This report covers 11 crystals of space group P-43m. Their shear modulus and elastic constant C11 were obtained from PBEsol calculations carried out with VASP. The mean atomic mass is included for reference and is simply worked out from the formula of each crystal.

| crystal | shear modulus (GPa) | mean atomic mass (u) | C11 (GPa) |
|---|---|---|---|
| Mg4VN4 | 78 | 22.7 | 248 |
| SnC7 | 206 | 25.3 | 527 |
| Si5Ge3 | 58 | 44.8 | 143 |
| LuSc3N4 | 43 | 45.7 | 174 |
| GaAl3As4 | 40 | 56.3 | 108 |
| In3BP4 | 41 | 59.9 | 119 |
| GaIn3P4 | 36 | 67.3 | 102 |
| Zn4Te3Se | 25 | 90.4 | 74 |
| Cd4TeSe3 | 15 | 101.8 | 61 |
| TaAu3S4 | 21 | 112.5 | 86 |
| Hg4SeS3 | 15 | 122.2 | 68 |

If you compare two crystals from the table, the one with the higher elastic constant C11 usually also has the higher shear modulus. An example that breaks the trend is LuSc3N4, which has a higher elastic constant C11 than Si5Ge3 (174 GPa and 143 GPa) but a shear modulus that is lower (43 GPa and 58 GPa).